Crystals of space group P-43m: calculated effective hole mass and band gap

For 8 crystals of space group P-43m, the effective hole mass and band gap were calculated with MS2 in GPAW 26.7.0. The values are collected in the following table. All calculations start from structures relaxed beforehand with PBEsol.

```
crystal,hole mass (mₑ),band gap (eV)
Rb4MoS4,2.5,0.951
AlB3N4,0.7,4.049
MgZn3O4,0.6,1.345
Si3SnC4,0.6,1.937
SiSn3C4,0.5,1.746
Ga3AlN4,0.4,2.507
Na2Cd3Se4,0.4,1.345
Na2Cd3Te4,0.3,1.274
```

Among these crystals, Rb4MoS4 has the largest effective hole mass, at 2.5 mₑ, and Na2Cd3Te4 the smallest, at 0.3 mₑ. No clear trend connects the effective hole mass with the band gap among these crystals.